**Effective hole mass, formation energy and effective electron mass for a set of crystals that contain tellurium**

For 7 crystals that contain tellurium, the effective hole mass, formation energy and effective electron mass were calculated with HSE06, using the unnamed plane-wave code, and are collected in the table that follows.

| crystal | structure | hole mass (mₑ) | formation energy (eV/atom) | electron mass (mₑ) |
|---|---|---|---|---|
| Cu2HgGeTe4 | I-42m | 0.1 | -0.23 | 0.047 |
| Zn2HgTe3 | P1 | 0.3 | -0.35 | 0.078 |
| InCuTeS | P1 | 0.3 | -0.47 | 0.103 |
| AlGaCuAgTe4 | I-4 | 0.2 | -0.44 | 0.118 |
| Zn2TeSe | P-4m2 | 0.3 | -0.72 | 0.122 |
| Al2Cu2Te3S | C2 | 0.3 | -0.60 | 0.216 |
| La4TeSO4 | Cmmm | 0.6 | -3.20 | 0.547 |

A larger effective electron mass is generally accompanied by a lower formation energy in this table. One exception is AlGaCuAgTe4. Its effective electron mass of 0.118 mₑ exceeds the 0.103 mₑ of InCuTeS, while its formation energy, at -0.44 eV/atom, is higher than that of InCuTeS, at -0.47 eV/atom. The mean formation energy is -1.42 eV/atom among the 3 crystals that contain sulfur and -0.43 eV/atom among the rest. Of the crystals in the table, Cu2HgGeTe4 has the highest formation energy, at -0.23 eV/atom, and La4TeSO4 the lowest, at -3.20 eV/atom.